The table below lists the electron affinity and minimum direct gap of 14 films that contain sulfur. All values were calculated with HSE06@PBE in GPAW. The geometries used here come from an earlier relaxation with r2SCAN.

| crystal | crystal structure | film | electron affinity (eV) | minimum direct gap (eV) |
|---|---|---|---|---|
| ZrHfS4(100) | I-4m2 | 10.1 Å | 4.67 | 2.49 |
| Cd3SeS2(100) | Imm2 | 10.4 Å | 4.17 | 2.29 |
| CdHgS2(100) | Pca2_1 | 3.6 Å | 3.91 | 2.27 |
| ZnCd2SeS2(100) | I-4m2 | 6.1 Å | 3.82 | 2.41 |
| Zn2CdSeS2(100) | I-4m2 | 9.9 Å | 3.77 | 2.71 |
| CdPbSeS(10-10) | P6_3mc | 7.1 Å | 3.49 | 2.32 |
| AlGaS3(010) | Cc | 6.4 Å | 3.41 | 3.29 |
| Li3AlGa2Se3S3(010) | Cm | 5.5 Å | 3.08 | 2.60 |
| K4HfCS6(010) | Imm2 | 11.3 Å | 2.70 | 2.89 |
| MgS(10-10) | wurtzite | 3.5 Å | 2.46 | 4.78 |
| KAuS(100) | Cmcm | 9.4 Å | 2.03 | 2.93 |
| BaSnS2(010) | P2_1/c | 18.7 Å | 1.78 | 2.63 |
| K2S(111) | antifluorite | 4.2 Å | 1.13 | 2.90 |
| Rb2S(111) | antifluorite | 18.1 Å | 0.96 | 2.86 |

The electron affinity and the minimum direct gap tend to move in opposite directions. AlGaS3(010) and BaSnS2(010) run against this tendency. AlGaS3(010) has the larger electron affinity (3.41 eV against 1.78 eV), yet its minimum direct gap is larger (3.29 eV against 2.63 eV). The electron affinity ranges from 0.96 eV for Rb2S(111) to 4.67 eV for ZrHfS4(100).